Calculations with PET-OMat-S in UPET provide the density, maximum zone-centre phonon frequency without LO shift and minimum optical phonon frequency of the 17 crystals that contain strontium compiled below. Unlike the other quantities, the mean atomic mass is obtained from the formula rather than from the calculations.

```
crystal              mean atomic mass (u)  density (g/cm³)  max. phonon at Γ, no LO shift (cm⁻¹)  min. optical phonon at Γ (cm⁻¹)
SrCeAlO4 (I4mm)                     45.53            5.954                                   656                           113.04
SrZrGa2Pb2 (Amm2)                  122.11            7.433                                   176                            37.49
SrAgOF (P4/nmm)                     57.62            5.983                                   361                          -142.91
SrNb2C2 (P2/m)                      59.49            5.610                                   793                           102.74
SrCaTiFeO6 (F-43m)                  32.74            4.573                                   787                          -149.84
SrZrZn4Sb4 (P2/m)                   92.74            6.033                                   177                            26.74
Sr2MgMoO6 (I4/m)                    39.15            5.126                                   775                            37.94
Sr2CuS3 (P-6)                       55.83            2.970                                   326                           -38.84
SrZrAl2O6 (R32)                     32.88            5.189                                   757                          -228.21
SrTiO3 (R3m)                        36.70            4.930                                   543                           103.98
SrZrC4 (C2/m)                       37.81            4.416                                  1624                            96.91
Sr2FePtO6 (P4/mmm)                  52.22            6.857                                   628                          -262.07
Sr2FeWSe6 (Fm-3m)                   88.88            5.886                                   250                           -86.28
Sr3As2 (Fdd2)                       82.54            3.651                                   164                            61.49
SrCaMg2H8 (P-3m1)                   15.36            1.528                                  1506                          -424.84
SrLi4TeC (R3m)                      36.43            3.350                                   496                            59.96
Sr3Sc3In2C2 (P-4m2)                 65.14            4.354                                   482                          -290.21
```

For the majority of entries, a higher mean atomic mass is accompanied by a lower maximum zone-centre phonon frequency without LO shift. SrNb2C2 and SrLi4TeC depart from this tendency. SrNb2C2 has the higher mean atomic mass (59.49 u against 36.43 u), yet its maximum zone-centre phonon frequency without LO shift (793 cm⁻¹) is higher than that of SrLi4TeC (496 cm⁻¹). The lowest maximum zone-centre phonon frequency without LO shift in the table is that of Sr3As2 (164 cm⁻¹), and the highest maximum zone-centre phonon frequency without LO shift is that of SrZrC4 (1624 cm⁻¹). Negative entries among the tabulated phonon frequencies correspond to imaginary frequencies. They mark structures that are not stable in the form considered.